Fermi velocity, lattice parameter b and lattice parameter c across crystals of space group Pmmm, calculated values

For 9 crystals of space group Pmmm I calculated the Fermi velocity, lattice parameter b and lattice parameter c with PBEsol in CP2K 2026.2. The results are in the table that follows.

```
crystal	mean Fermi velocity (×10⁵ m/s)	b (Å)	c (Å)
CoNiIrMo	2.4	3.63	3.75
TiTaAl2	4.2	4.08	5.62
AlFePtRh	2.9	4.00	4.00
NbCoAgRh	3.8	3.99	4.02
NbAlCuRu	5.1	4.25	4.41
AlFeNiRh	2.6	3.83	3.89
TiNbSiGe	4.7	3.79	4.57
TiTaCu2	4.0	3.82	5.40
HfTiSiGe	4.1	3.82	4.56
```

Sorting the table by lattice parameter c puts most crystals in a similar order by Fermi velocity, so a larger lattice parameter c usually means a higher Fermi velocity. Not every crystal fits. Compared with NbAlCuRu, TiTaCu2 has a larger lattice parameter c (5.40 Å versus 4.41 Å) but a lower Fermi velocity (4.0 ×10⁵ m/s versus 5.1 ×10⁵ m/s). Mean Fermi velocity: 4.5 ×10⁵ m/s for the 3 crystals that contain niobium, 3.4 ×10⁵ m/s for the others. I find the highest Fermi velocity for NbAlCuRu, 5.1 ×10⁵ m/s, and the lowest Fermi velocity for CoNiIrMo, 2.4 ×10⁵ m/s.